# Calculated density and lattice parameter a of crystals with the rock-salt structure

The table below gives the calculated density and lattice parameter a of 13 crystals with the rock-salt structure, obtained with PET-OMAD-S in UPET. The mean atomic mass follows from the formula alone and needs no calculation.

```
crystal,density (g/cm³),mean atomic mass (u),a (Å)
KF,2.579,29.05,5.309
SnBi,8.880,163.84,6.258
RbF,3.925,52.23,5.612
RuSi,7.674,64.58,4.817
HgS,9.561,116.33,5.447
GaN,7.388,41.87,4.222
ZrAs,6.993,83.07,5.404
NbAs,7.796,83.91,5.229
NaF,2.778,20.99,4.648
LiF,2.687,12.97,4.002
GeS,4.566,52.34,5.340
LiH,0.846,3.97,3.967
InSe,6.562,96.90,5.810
```

Of these crystals, SnBi has the largest lattice parameter a, at 6.258 Å, whilst LiH has the smallest lattice parameter a, at 3.967 Å. On the whole, the mean atomic mass is higher where the lattice parameter a is larger.

One exception is RbF, whose lattice parameter a of 5.612 Å is larger than the 5.229 Å of NbAs, whilst its mean atomic mass, 52.23 u, is lower than 83.91 u. The lattice parameter a increases step by step along LiF 4.002 Å, NaF 4.648 Å, KF 5.309 Å, RbF 5.612 Å, in which only one element changes down its group.